**Calculated maximum atomic spin moments for crystals of space group C222**

This page collects the maximum atomic spin moments of 10 crystals of space group C222, as calculated with r2SCAN in VASP. The geometries used here come from an earlier relaxation with PBE+U. The column for mean atomic mass is derived from the formula alone and is not a calculated result.

\begin{tabular}{lrr}
\hline
crystal & mean atomic mass (u) & max. spin moment of an atom (μB) \\
\hline
Mg2ZnFe9O16 & 31.2 & 4.1 \\
Rb4MgFe3F12 & 38.1 & 3.7 \\
LiNiGe2O6 & 30.7 & 2.0 \\
CrCuSi2O6 & 26.8 & 3.0 \\
Mg3Fe9O16 & 29.7 & 4.1 \\
La3YV4O16 & 40.2 & 0.0 \\
Zn3Cr4Fe5O16 & 33.5 & 4.1 \\
Mn8Cd3CoO16 & 39.0 & 3.7 \\
MnZn3Cr8O16 & 33.0 & 4.5 \\
Mn9CuAg2O16 & 36.8 & 4.5 \\
\hline
\end{tabular}

The mean atomic mass of Mg2ZnFe9O16 and of LiNiGe2O6 is nearly identical, at 31.2 u and 30.7 u, yet the maximum atomic spin moment is 4.1 μB for Mg2ZnFe9O16 and 2.0 μB for LiNiGe2O6. There is no clear trend linking the mean atomic mass to the maximum atomic spin moment in this set.